### Mean nearest-neighbour distance and density of states near the Fermi level of films with (111) faces

Each row gives mean nearest-neighbour distance and density of states near the Fermi level for one of 10 films with (111) faces. The numbers were calculated with PBE, using the unnamed code.

| crystal | crystal structure | film | mean nearest-neighbour distance (Å) | DOS within 0.2 eV of the Fermi level (states/eV per atom) |
|---|---|---|---|---|
| CoSi2(111) | fluorite | 15.5 Å | 2.307 | 0.466 |
| Co(111) | fcc | 16.2 Å | 2.454 | 1.047 |
| Ga2Fe3Pt3(111) | – | 8 Å, Pt at the surface | 2.559 | 0.696 |
| Ta9Fe2(111) | – | 10 Å, Fe at the surface | 2.640 | 1.434 |
| Ta9Nb2(111) | – | 10 Å, Nb at the surface | 2.746 | 1.214 |
| Ta(111) | – | 10 Å, Ta at the surface | 2.748 | 1.159 |
| MnPt3(111) | Cu3Au type | 6.8 Å | 2.752 | 1.078 |
| LiAl3(111) | Cu3Au type | 11.6 Å | 2.829 | 0.418 |
| Ti3Au(111) | Cu3Au type | 11.6 Å | 2.852 | 1.652 |
| InAg3(111) | Cu3Au type | 12.2 Å | 2.973 | 0.369 |

The largest mean nearest-neighbour distance in the table belongs to InAg3(111), at 2.973 Å. The smallest belongs to CoSi2(111), at 2.307 Å. The mean nearest-neighbour distance does not follow the density of states near the Fermi level in any obvious way.